Comparing band gaps across crystals of three elements

Below are 10 crystals of three elements. Their band gaps come from calculations with mBJ, run in VASP. The crystal structures were relaxed beforehand with PBEsol, a different method from the one used for these values. The mean atomic mass is not a calculated result. It follows directly from the formula of each crystal.

```
crystal	mean atomic mass (u)	band gap (eV)
ZnPbTe2 (I4/mcm)	131.9	0.362
InAg3S2 (Ibam)	83.8	0.716
Al3InSb4 (Amm2)	85.4	1.351
NaAgSe (P4/nmm)	69.9	1.474
CuScO2 (P6_3/mmc)	35.1	2.459
ScInN2 (P2/m)	46.9	2.481
Mg5ZnS6 (Cmmm)	31.6	2.635
KYS2 (R-3m)	48.0	3.360
NaNbO3 (R3c)	32.8	3.487
RbTaO3 (C2/m)	62.9	4.888
```

For the band gap, the two ends of the range are RbTaO3 and ZnPbTe2. RbTaO3 sits at the top with 4.888 eV, and ZnPbTe2 sits at the bottom with 0.362 eV. On the whole, a higher mean atomic mass goes with a smaller band gap in this table. A few crystals may not follow this. The tendency does not hold everywhere. Take RbTaO3 and CuScO2. The mean atomic mass of RbTaO3 is 62.9 u and that of CuScO2 is 35.1 u, so RbTaO3 has the higher mean atomic mass. Even so, the band gap of RbTaO3 is larger than that of CuScO2, 4.888 eV compared with 2.459 eV. It helps to look at a subset. Among the crystals, 3 contain oxygen. Their mean band gap is 3.611 eV, against 1.768 eV for the remaining ones.